# Calculated volume per atom and density for crystals that contain silicon

Using VASP 6.6.1 with RPBE+D3(BJ), the volume per atom and density were calculated for 7 crystals that contain silicon, and the results are collected in the table below. The mean atomic mass does not come from the calculations, since it is fixed by the chemical formula.

```
crystal,mean atomic mass (u),volume per atom (Å³),density (g/cm³)
SiO2 (I4/mmm),20.0,17.6,1.89
Si3N4 (P-43m),20.0,9.3,3.57
SiC (wurtzite),20.0,9.6,3.47
SiC (P6_3mc),20.0,9.6,3.47
SiC (zinc blende),20.0,9.6,3.47
MoSi2 (I4/mmm),50.7,11.6,7.23
MoSi2 (P6_222),50.7,11.6,7.25
```

The mean atomic mass and the density seem to follow each other: in most cases, a crystal with a higher mean atomic mass also has a higher density. Density follows directly from two quantities, the mean atomic mass and the volume per atom, as their ratio. For masses in u and volumes in Å³, the conversion to g/cm³ is a multiplication by 1.6605. The density ranges from 1.89 g/cm³ for SiO2 up to 7.25 g/cm³ for MoSi2 (P6_222).